The values in the table below are the minimum direct gaps of 15 crystals that contain antimony, calculated with G0W0@PBE using VASP. For the structures, I took the ones previously relaxed with PBEsol. The mean atomic mass is listed only for reference, since it follows from the formula rather than from the calculations.

| crystal | structure | mean atomic mass (u) | minimum direct gap (eV) |
|---|---|---|---|
| B3SbO6 | C2 | 25.0 | 6.4 |
| CaSb2O6 | P-31m | 42.2 | 5.2 |
| B2SbP | R3m | 43.6 | 2.2 |
| Al4SbAsP2 | Cm | 45.8 | 1.6 |
| B3SbAs2 | P3m1 | 50.7 | 2.3 |
| Al4SbAs2P | Pmm2 | 51.3 | 1.4 |
| Al2SbP | P-4m2 | 51.7 | 1.3 |
| SrTaSbO6 | F-43m | 54.0 | 4.9 |
| Al4SbAs3 | P3m1 | 56.8 | 1.4 |
| Al2InSbP2 | P3m1 | 58.7 | 1.2 |
| AlGaSbP | R3m | 62.4 | 1.1 |
| Al2SbAs | Pmn2_1 | 62.7 | 1.4 |
| AlGa2Sb2P | I-4m2 | 73.5 | 1.3 |
| Al2GaBSb4 | Pmm2 | 77.7 | 0.6 |
| Al2InSb2As | I-4m2 | 81.2 | 1.0 |

The minimum direct gap tends to move opposite to the mean atomic mass, in the sense that crystals whose mean atomic mass is higher mostly have a smaller minimum direct gap. An example that does not follow the pattern is SrTaSbO6, whose mean atomic mass of 54.0 u exceeds the 45.8 u of Al4SbAsP2, while the minimum direct gap of SrTaSbO6 (4.9 eV) is larger than that of Al4SbAsP2 (1.6 eV). I also found Al2SbAs and Al2SbP running the other way. The mean atomic mass of Al2SbAs is higher than that of Al2SbP, 62.7 u versus 51.7 u, and yet the minimum direct gap of Al2SbAs is larger, at 1.4 eV versus 1.3 eV. Averaged over the 3 crystals that contain oxygen, the minimum direct gap is 5.5 eV, compared with 1.4 eV for the rest.